### Crystals that contain bismuth, calculated formation energy, density and volume per atom

Listed below are 9 crystals that contain bismuth together with their formation energy, density and volume per atom. All values were calculated with PBE using CP2K.

```
crystal      structure  formation energy (eV/atom)  density (g/cm³)  volume per atom (Å³)
TaNb3Bi4          Pmm2                      0.3965           11.307                 23.78
In3Ag3BiSb          Pm                      0.0498            8.053                 25.74
BiAs               R3m                     -0.0348            8.177                 28.83
Hf12CoAgBi4      P-62m                     -0.1816           13.009                 22.30
TlBiSeS         P4/mmm                     -0.2472            7.806                 27.89
Sc2BiP            R-3m                     -1.1121            6.034                 22.70
AlBiTeO2          I4mm                     -1.2884            6.641                 19.78
NbPb2BiO6       P4/mmm                     -1.4196            8.484                 15.90
NaZr2BiO6         P4mm                     -2.5302            5.715                 14.83
```

For TaNb3Bi4, a formation energy of 0.3965 eV/atom is calculated, which is the highest in the table. The lowest formation energy is that of NaZr2BiO6, -2.5302 eV/atom. A tendency can be seen for the formation energy to be higher in crystals whose volume per atom is larger. An exception is found for BiAs and TaNb3Bi4: the volume per atom of BiAs is larger (28.83 Å³ against 23.78 Å³), yet its formation energy is lower (-0.0348 eV/atom against 0.3965 eV/atom). Among the listed crystals, 3 contain oxygen. Their mean formation energy is -1.7461 eV/atom, against -0.1882 eV/atom for the others.

Volumes calculated with PBE are usually slightly larger than measured, which makes the densities slightly too low.